Crystals of space group R-3m that contain sulfur, band gaps from calculation

Listed are 6 crystals of space group R-3m that contain sulfur with their band gaps, as calculated with r2SCAN+D4 in VASP. The calculations use structures relaxed earlier with PBE+D3(BJ). Unlike the other quantities, the mean atomic mass is taken from the formula rather than calculated.

| crystal | mean atomic mass (u) | band gap (eV) |
|---|---|---|
| Bi2SO2 | 96.40 | 1.5 |
| Bi2S3 | 102.83 | 0.8 |
| MgAl2S4 | 29.50 | 2.5 |
| Sb2S3 | 67.94 | 0.4 |
| Bi2Te2S | 141.04 | 0.3 |
| GaS | 50.89 | 1.9 |

In most cases the band gap is smaller where the mean atomic mass is higher. The tendency does not hold for Bi2SO2 and Sb2S3: the mean atomic mass of Bi2SO2 is higher (96.40 u against 67.94 u), while its band gap is larger (1.5 eV against 0.4 eV). Among these crystals the band gap is largest for MgAl2S4 (2.5 eV) and smallest for Bi2Te2S (0.3 eV). The band gap averages 0.9 eV among the 3 crystals that contain bismuth and 1.6 eV among the rest.